Each row is one of 9 magnesium-doped crystals that contain nitrogen, with its calculated distance to the site's neighbours and change in volume per atom. The method was r2SCAN, and the program was VASP 6.6.1.

| crystal | crystal structure | defect | mean distance to neighbours (Å) | change in volume (%) |
|---|---|---|---|---|
| InN | wurtzite | Mg-doped, cell of 36 atoms | 2.103 | −1.0 |
| NaCNO | R3m | Mg-doped, cell of 32 atoms | 2.155 | −2.0 |
| YSc4N5 | C2/m | Mg-doped, cell of 30 atoms | 2.324 | −0.3 |
| Al5Ga3N8 | Pm | Mg-doped, cell of 32 atoms | 2.046 | 1.4 |
| YScAl2N4 | P2/m | Mg-doped, cell of 32 atoms | 2.279 | −0.7 |
| InAlN2 | P3m1 | Mg-doped, cell of 36 atoms | 2.121 | 1.0 |
| Sc5In2N7 | C2/m | Mg-doped, cell of 28 atoms | 2.276 | −0.5 |
| Y2Sc5InN8 | C222 | Mg-doped, cell of 32 atoms | 2.346 | −0.2 |
| WN | WC type | Mg-doped, cell of 36 atoms | 2.204 | −0.3 |

Change in volume per atom and distance to the site's neighbours show no clear relation in this table. The distance to the site's neighbours ranges from 2.046 Å for Mg-doped Al5Ga3N8 to 2.346 Å for Mg-doped Y2Sc5InN8. Of the crystals, 4 contain scandium. Their mean distance to the site's neighbours is 2.306 Å, against 2.126 Å for the others.